For 9 crystals of space group Imm2, the mean nearest-neighbour distance and lattice parameter b were calculated with SCAN+rVV10, using VASP, and the results are collected in the following table.

| crystal | mean nearest-neighbour distance (Å) | b (Å) |
|---|---|---|
| Al2GaN3 | 1.89 | 9.34 |
| Al2GaP3 | 2.36 | 11.57 |
| ZnCd2SeS2 | 2.41 | 12.17 |
| Al2GaAs3 | 2.45 | 12.01 |
| MgCd2SeS2 | 2.48 | 12.40 |
| Cd2HgSeS2 | 2.55 | 12.59 |
| Al2GaSb3 | 2.65 | 13.03 |
| ZnCd2Te3 | 2.69 | 13.48 |
| Cd2HgTe3 | 2.81 | 13.78 |

The mean nearest-neighbour distance ranges from 1.89 Å for Al2GaN3 to 2.81 Å for Cd2HgTe3. On the whole, the crystals with the larger lattice parameter b are also those with the larger mean nearest-neighbour distance. Compare ZnCd2SeS2 with Al2GaAs3. The lattice parameter b is larger for ZnCd2SeS2 (12.17 Å, against 12.01 Å), while the mean nearest-neighbour distance of ZnCd2SeS2 is smaller (2.41 Å, against 2.45 Å).